The Poisson's ratio, maximum zone-centre phonon frequency without LO shift and volume per atom of 17 crystals that contain aluminium follow. They were calculated with UPET 0.3.1, using PET-OMat-S.

| crystal | Poisson's ratio | max. phonon at Γ, no LO shift (cm⁻¹) | volume per atom (Å³) |
|---|---|---|---|
| Al5Rh4Ir (P4/m) | 0.29 | 366 | 13.5 |
| AlNi2W (Heusler) | 0.40 | 296 | 12.9 |
| Al8Cu3Pt (C222) | 0.40 | 310 | 15.4 |
| Al2InAsP2 (Imm2) | 0.27 | 419 | 23.4 |
| Al3Ga3AsN5 (Cm) | 0.25 | 674 | 12.8 |
| Al5In3Au4 (P-42m) | 0.36 | 277 | 20.7 |
| TaAlSiC (R3m) | 0.28 | 639 | 13.4 |
| AlGaIn4Sb6 (Pm) | 0.28 | 282 | 34.3 |
| AlGaS3 (R3c) | 0.31 | 369 | 18.1 |
| Al4Co3 (Cm) | 0.26 | 386 | 13.0 |
| Al4RhRu3 (Im-3m) | 0.28 | 344 | 13.5 |
| Ti2Al9Ni2Cu2 (P3m1) | 0.28 | 381 | 15.7 |
| AlGa5N6 (Cm) | 0.23 | 704 | 11.6 |
| MnAl5Co2AuPt (Pm) | 0.33 | 359 | 13.4 |
| AlGa2In3P6 (Pm) | 0.27 | 421 | 23.5 |
| AlGa2TlP4 (Pm) | 0.26 | 398 | 22.5 |
| AlNi4 (I4/m) | 0.31 | 328 | 11.2 |

- The highest maximum zone-centre phonon frequency without LO shift belongs to AlGa5N6, at 704 cm⁻¹. The lowest maximum zone-centre phonon frequency without LO shift belongs to Al5In3Au4, at 277 cm⁻¹.
- The maximum zone-centre phonon frequency without LO shift and the Poisson's ratio tend to move in opposite directions. A higher maximum zone-centre phonon frequency without LO shift usually comes with a lower Poisson's ratio.
- Compare MnAl5Co2AuPt and AlGaIn4Sb6. The maximum zone-centre phonon frequency without LO shift of MnAl5Co2AuPt is higher: 359 cm⁻¹ against 282 cm⁻¹. But its Poisson's ratio is higher: 0.33 against 0.28.